# Computed density and volume per atom for crystals that contain palladium

For each of 17 crystals that contain palladium, the table shows the density and volume per atom. These are calculated values (PBEsol, VASP).

| crystal | density (g/cm³) | volume per atom (Å³) |
|---|---|---|
| Fe3Co3NiPd2 (P31m) | 9.66 | 11.8 |
| Ni6Pd2Si7Ge (Pm) | 6.82 | 12.7 |
| V6FePd (Pm-3) | 7.62 | 12.7 |
| NiPd5Si3 (Amm2) | 9.25 | 13.5 |
| NiPd2RuSi4 (Pm) | 7.46 | 13.5 |
| Fe3Pd4Pt (P4/mmm) | 11.97 | 13.7 |
| Al2PdPt (P4/mmm) | 10.39 | 14.2 |
| Ni2PdRu2Si10 (R3m) | 5.48 | 14.3 |
| Al3Pd3PtGe (R3) | 9.59 | 14.5 |
| Al4Cu4PdSn (Cm) | 6.60 | 14.8 |
| InAuPd2 (P4_2/mmc) | 13.31 | 16.4 |
| AgPd3Sn (R3m) | 10.87 | 16.7 |
| ZnHg2Pd (Pmm2) | 13.57 | 17.5 |
| Pd4Se5S3 (R3) | 6.89 | 18.4 |
| PdPtSe4 (Pca2_1) | 8.87 | 19.3 |
| YNbPd (I4mm) | 7.98 | 20.0 |
| LaInPd2 (P6_3/mmc) | 9.08 | 21.3 |

- Of all entries, ZnHg2Pd has the highest density (13.57 g/cm³) and Ni2PdRu2Si10 the lowest density (5.48 g/cm³).
- In this set, the volume per atom and the density seem to vary independently of each other.
- Density is the mean atomic mass divided by the volume per atom. With mass in u and volume in Å³, multiply by 1.6605 to get g/cm³.
- In the table, 4 crystals contain silicon. Their mean density is 7.25 g/cm³, compared with 9.72 g/cm³ for the rest.